**Density of states near the Fermi level and lattice parameter c of crystals of the WC type that contain hafnium**

For 6 crystals of the WC type that contain hafnium I computed density of states near the Fermi level and lattice parameter c at the PBEsol level in the unnamed code. The table gives the values.

```
crystal,DOS within 0.2 eV of the Fermi level (states/eV per atom),c (Å)
HfN,0.756,2.88
HfS,0.072,3.41
HfSe,0.091,3.60
HfTe,0.117,3.85
ZrHf,0.907,5.07
ErHf,3.891,5.23
```

The highest density of states near the Fermi level in the table belongs to ErHf (3.891 states/eV per atom), the lowest to HfS (0.072 states/eV per atom). The lattice parameter c and the density of states near the Fermi level tend to rise together: a larger lattice parameter c usually comes with a higher density of states near the Fermi level.

HfSe and HfN are an exception. HfSe has the larger lattice parameter c (3.60 Å against 2.88 Å). Yet its density of states near the Fermi level is lower, at 0.091 states/eV per atom against 0.756 states/eV per atom. Down the group, the density of states near the Fermi level grows from one member to the next: HfS 0.072 states/eV per atom, HfSe 0.091 states/eV per atom, HfTe 0.117 states/eV per atom.